The following table gives the minimum direct gaps for 10 crystals that contain sulfur. These values come from PBEsol calculations carried out in ABINIT. Structural relaxation had been carried out with LDA before the present calculations. Unlike the other columns, the mean atomic mass is derived from the formula rather than calculated.

| crystal | mean atomic mass (u) | minimum direct gap (eV) |
|---|---|---|
| SrS (rock salt) | 59.84 | 2.70 |
| MgZn2S3 (P3m1) | 41.87 | 2.39 |
| Zn8SeS7 (P3m1) | 51.65 | 1.71 |
| Al2CS (R3m) | 24.51 | 1.63 |
| AlGa2InS6 (R3) | 47.36 | 1.30 |
| Ga2CS (R3m) | 45.88 | 1.26 |
| IrSbS (Pmn2_1) | 115.35 | 0.87 |
| HgPbSeS (R3m) | 129.71 | 0.79 |
| Cd2SeS (Pmn2_1) | 83.96 | 0.78 |
| Sc2CS (R3m) | 33.50 | 0.69 |

- The minimum direct gap is largest for SrS (2.70 eV) and smallest for Sc2CS (0.69 eV).
- Across these crystals, the mean atomic mass does not follow the minimum direct gap in any clear way.
- The minimum direct gap of HgPbSeS (0.79 eV) is close to that of Cd2SeS (0.78 eV), whereas their mean atomic mass differs clearly, 129.71 u compared with 83.96 u.